## Maximum gap near the Fermi level and maximum atomic spin moment for a set of point defects in crystals that contain antimony

The table below lists the maximum gap near the Fermi level and maximum atomic spin moment of 14 point defects in crystals that contain antimony, calculated with HSE06@PBE in GPAW. All calculations start from geometries relaxed with PBE.

| crystal | crystal structure | defect | max. gap near the Fermi level (eV) | max. spin moment of an atom (μB) |
|---|---|---|---|---|
| Na3Sb | P6_3/mmc | Pb-doped, cell of 24 atoms | 0.459 | 0.12 |
| B3SbP2 | P3m1 | P vacancy (site 1 of 2), cell of 23 atoms | 0.931 | 0.13 |
| K6BiSbS8 | Cm | 16.7% Sr | 1.006 | 0.13 |
| Bi2Sb2Te2SeS3 | – | 25% Si, sheet | 0.507 | 0.16 |
| KSbP2S7 | C2 | P vacancy, cell of 32 atoms | 1.313 | 0.16 |
| Al4SbAs2P | Pm | As interstitial, cell of 33 atoms | 0.620 | 0.18 |
| BiSbO4 | C2/c | 25% Pb | 2.347 | 0.19 |
| KSbS2 | C2/c | S-on-Sb antisite, cell of 32 atoms | 1.044 | 0.24 |
| Cs3Sb2Br9 | P-3m1 | H interstitial, cell of 29 atoms | 1.066 | 0.28 |
| Ta3SbO10 | Pm | 10% N | 2.705 | 0.32 |
| NaSb3F10 | P6_3 | F vacancy (site 2 of 4), cell of 27 atoms | 2.695 | 0.33 |
| Li2NbSbO6 | R3 | Nb vacancy, cell of 39 atoms | 2.104 | 0.40 |
| MgSbF5 | P2_1/c | Ag-doped, cell of 28 atoms | 3.761 | 0.53 |
| KSbO3 | R-3 | Mo-doped, cell of 40 atoms | 2.653 | 0.67 |

On the whole, the maximum gap near the Fermi level is larger where the maximum atomic spin moment is larger, though the tendency is not strict. The tendency does not hold for Bi2Sb2Te2SeS3 with 25% Si and the P vacancy in B3SbP2. Although the maximum atomic spin moment of Bi2Sb2Te2SeS3 with 25% Si is larger (0.16 μB, compared with 0.13 μB), its maximum gap near the Fermi level of 0.507 eV is smaller than the 0.931 eV of the P vacancy in B3SbP2. The same departure is seen for the As interstitial in Al4SbAs2P relative to K6BiSbS8 with 16.7% Sr. Although the As interstitial in Al4SbAs2P has the larger maximum atomic spin moment (0.18 μB against 0.13 μB for K6BiSbS8 with 16.7% Sr), its maximum gap near the Fermi level, 0.620 eV, is smaller than that of K6BiSbS8 with 16.7% Sr, which is 1.006 eV. For the 4 entries that contain oxygen, the maximum atomic spin moment averages 0.40 μB. The remaining entries average 0.23 μB. The maximum atomic spin moment ranges from 0.12 μB for Pb-doped Na3Sb to 0.67 μB for Mo-doped KSbO3.